### Calculated minimum optical phonon frequency and maximum zone-centre phonon frequency without LO shift of crystals that contain tantalum

My calculations with r2SCAN in the unnamed code gave the minimum optical phonon frequency and maximum zone-centre phonon frequency without LO shift of the 6 crystals that contain tantalum shown in the table. The mean atomic mass in the table is not a result of my calculations. It follows directly from the formula of each crystal.

```
crystal,structure,mean atomic mass (u),min. optical phonon at Γ (cm⁻¹),"max. phonon at Γ, no LO shift (cm⁻¹)"
TaWSi4,Cmmm,80,147.4,408.9
TaO2,P4_2/mnm,71,92.3,706.4
K2TaSbO6,P4/mmm,48,65.6,822.2
TaAlO4,Pbcn,45,89.8,869.9
TaSbO5,I4mm,55,-161.3,1021.0
Ta2O5,Pmmn,63,26.9,1005.2
```

At the top of the range for minimum optical phonon frequency is TaWSi4 with 147.4 cm⁻¹, and at the bottom is TaSbO5 with −161.3 cm⁻¹. Crystals with a higher minimum optical phonon frequency mostly have a lower maximum zone-centre phonon frequency without LO shift, though this is a tendency and not a strict rule. For TaAlO4 and K2TaSbO6, the relation is reversed. The minimum optical phonon frequency of TaAlO4 is higher (89.8 cm⁻¹ against 65.6 cm⁻¹), but its maximum zone-centre phonon frequency without LO shift is higher (869.9 cm⁻¹ against 822.2 cm⁻¹). In the table, a negative frequency stands for an imaginary one, which means the structure is not stable in this form.